# Calculated Young's modulus, Debye temperature, Fermi velocity and elastic constant C11 for crystals that contain gold

The following table gives calculated Young's modulus, Debye temperature, Fermi velocity and elastic constant C11 for 11 crystals that contain gold. The calculations used PBEsol and were carried out with GPAW.

```
crystal             Young's modulus (GPa)  elastic Debye temperature (K)  mean Fermi velocity (×10⁵ m/s)  C11 (GPa)
CuAu3 (Cu3Au type)                  101.5                          195.3                           8.964      200.6
Fe3Au (Cu3Au type)                  191.4                          352.5                           3.551      240.1
Ni3Au (Cu3Au type)                  219.7                          368.8                           2.209      288.5
LiAu3 (Cu3Au type)                   95.2                          199.2                           8.178      158.0
InAu2 (I4/mmm)                       52.8                          141.5                          11.248      113.9
MgAu3 (Cu3Au type)                   88.7                          190.2                          10.389      170.4
Au3Pd (P-6m2)                       105.0                          193.7                           8.014      250.4
LuAu (CsCl type)                    113.7                          206.8                           7.355      154.8
Ti3Au (Cu3Au type)                   79.5                          239.7                           1.878      183.5
AuSn (P4/mmm)                        16.7                           83.3                          12.033       96.2
InAuTe2 (P3m1)                       30.4                          129.7                           3.310       71.0
```

Values of the Debye temperature lie between 83.3 K, for AuSn, and 368.8 K, for Ni3Au. Crystals with a higher Young's modulus tend to have a higher Debye temperature as well, although the relation is not strict. Au3Pd and Ti3Au run against the tendency: with a Young's modulus of 105.0 GPa against 79.5 GPa, Au3Pd has the higher Young's modulus, whereas its Debye temperature, 193.7 K against 239.7 K, is lower.